Computed volume per atom, formation energy and bulk modulus of crystals that contain antimony

For 7 crystals that contain antimony, the volume per atom, formation energy and bulk modulus were calculated with revPBE+D3(BJ) in SIESTA 5.4.2. The results are given below.

```
crystal     structure  volume per atom (Å³)  formation energy (eV/atom)  bulk modulus (GPa)
In4Sb3P         P-43m                32.432                      0.0027                47.7
In3SbP2          P3m1                28.537                     −0.0328                56.0
In4SbP3         P-43m                27.737                     −0.0547                59.0
In3SbAsP         Imm2                29.537                     −0.0566                54.8
Ga3SbP2          P3m1                22.995                     −0.1998                69.4
Ga3SbAsP         Imm2                23.928                     −0.2043                70.2
CsKAgSbCl6      F-43m                30.724                     −1.5133                27.8
```

In general, a higher bulk modulus goes with a smaller volume per atom in this table. In4Sb3P is an exception to this: its bulk modulus is higher than that of CsKAgSbCl6 (47.7 GPa against 27.8 GPa), yet its volume per atom is larger (32.432 Å³ against 30.724 Å³).

Splitting the table, the 4 crystals that contain indium give a mean volume per atom of 29.561 Å³ and the others a mean of 25.882 Å³. Across the table, In4Sb3P is at the top end of the volume per atom range with 32.432 Å³, and Ga3SbP2 is at the bottom end with 22.995 Å³.